### Computed values of Young's modulus, Poisson's ratio and maximum zone-centre phonon frequency without LO shift for crystals of space group R3

For 10 crystals of space group R3, the Young's modulus, Poisson's ratio and maximum zone-centre phonon frequency without LO shift given below were calculated with SevenNet-0, using SevenNet 0.13.0.

```
crystal     Young's modulus (GPa)  Poisson's ratio  max. phonon at Γ, no LO shift (cm⁻¹)
Sc2GaInSe6                  41.54            0.387                                 217.0
Sc2GaInS6                   66.56            0.354                                 317.6
Ga5InSb6                    38.93            0.334                                 179.8
LiGaSn2O6                  142.86            0.320                                 620.0
Ga5InP6                     80.11            0.316                                 337.6
Ga5InAs6                    63.62            0.304                                 217.2
Ni3SeO6                    179.72            0.304                                 657.6
LiZr2BiO6                  111.92            0.286                                 727.8
Li2TaPO6                   273.43            0.237                                 938.3
KNaSb2O6                    64.65            0.218                                 619.7
```

The Poisson's ratio is highest for Sc2GaInSe6, at 0.387, and lowest for KNaSb2O6, at 0.218. The table shows a tendency for the maximum zone-centre phonon frequency without LO shift and the Poisson's ratio to vary in opposite directions. LiGaSn2O6 and Ga5InAs6 are one exception. LiGaSn2O6 has the higher maximum zone-centre phonon frequency without LO shift of the two, 620.0 cm⁻¹ compared with 217.2 cm⁻¹, while its Poisson's ratio, 0.320, is higher than that of Ga5InAs6, 0.304. The mean Poisson's ratio is 0.336 for the 6 crystals that contain gallium and 0.261 for the rest. Although their maximum zone-centre phonon frequency without LO shift is almost equal, 217.0 cm⁻¹ for Sc2GaInSe6 and 217.2 cm⁻¹ for Ga5InAs6, the two differ clearly in Poisson's ratio: 0.387 against 0.304.